Minimum direct gaps across crystals of space group P3m1

For 12 crystals of space group P3m1, the minimum direct gaps were calculated with PW91, using GPAW. The results are collected in the table that follows. Before these calculations, the structures were relaxed with a different method, PBEsol. The column for mean atomic mass stands apart from the others, since it is obtained from the formula alone.

| crystal | mean atomic mass (u) | minimum direct gap (eV) |
|---|---|---|
| Zn2TeSe | 84.3 | 0.570 |
| In3AsP2 | 80.2 | 0.191 |
| Mg6Te2SeS3 | 48.0 | 1.488 |
| Mg3Zn5SeS7 | 44.0 | 1.775 |
| InAlN2 | 42.5 | 0.707 |
| Al5GaN6 | 24.1 | 3.584 |
| AlGa2In3N6 | 49.6 | 0.207 |
| ScAlN2 | 25.0 | 3.088 |
| Zr2SiGeO8 | 34.3 | 3.696 |
| Zn2SeS | 60.4 | 1.425 |
| MgZnHgS3 | 64.4 | 0.920 |
| Zn6Te2SeS3 | 68.6 | 0.396 |

A larger minimum direct gap usually goes along with a lower mean atomic mass, although the pattern is not strict. One departure from the rule concerns Zn2TeSe and AlGa2In3N6. Although Zn2TeSe has the larger minimum direct gap (0.570 eV, compared with 0.207 eV), its mean atomic mass of 84.3 u is higher than the 49.6 u of AlGa2In3N6. The minimum direct gap ranges from 0.191 eV for In3AsP2 to 3.696 eV for Zr2SiGeO8.